Minimum direct gaps of crystals that contain potassium

Using AM05 in VASP, we calculated the minimum direct gaps of 11 crystals that contain potassium, and the results are listed below. Structure relaxation was done separately, with r2SCAN, ahead of the calculations reported here. The mean atomic mass is not a calculated result. It follows directly from the formula.

| crystal | structure | minimum direct gap (eV) | mean atomic mass (u) |
|---|---|---|---|
| RbKCa2F6 | Fm-3m | 6.501 | 31.9 |
| K2GeF6 | P-3m1 | 6.369 | 29.4 |
| K2TiF6 | P-3m1 | 4.952 | 26.7 |
| Rb2KAsF6 | Fm-3m | 4.575 | 39.9 |
| KLaHf2O6 | P4/mmm | 3.615 | 63.1 |
| CsKNb2O6 | R3m | 2.827 | 45.4 |
| K2AgSbF6 | Fm-3m | 2.809 | 42.2 |
| KNaNb2O6 | R3m | 2.303 | 34.4 |
| K2AgSbCl6 | Fm-3m | 2.300 | 52.1 |
| K2AgSbBr6 | Fm-3m | 1.869 | 78.7 |
| K2AgSbI6 | Fm-3m | 1.375 | 106.9 |

The largest minimum direct gap in the table belongs to RbKCa2F6 (6.501 eV). The smallest minimum direct gap belongs to K2AgSbI6 (1.375 eV). There is a general tendency for the minimum direct gap to be smaller in crystals whose mean atomic mass is higher.

Exceptions exist. Take KLaHf2O6: its mean atomic mass, 63.1 u, is higher than that of KNaNb2O6, 34.4 u. Yet its minimum direct gap, 3.615 eV, is larger than that of KNaNb2O6, 2.303 eV. Splitting the table, the 5 entries that contain fluorine come out at a mean minimum direct gap of 5.041 eV, compared with 2.381 eV for the remainder.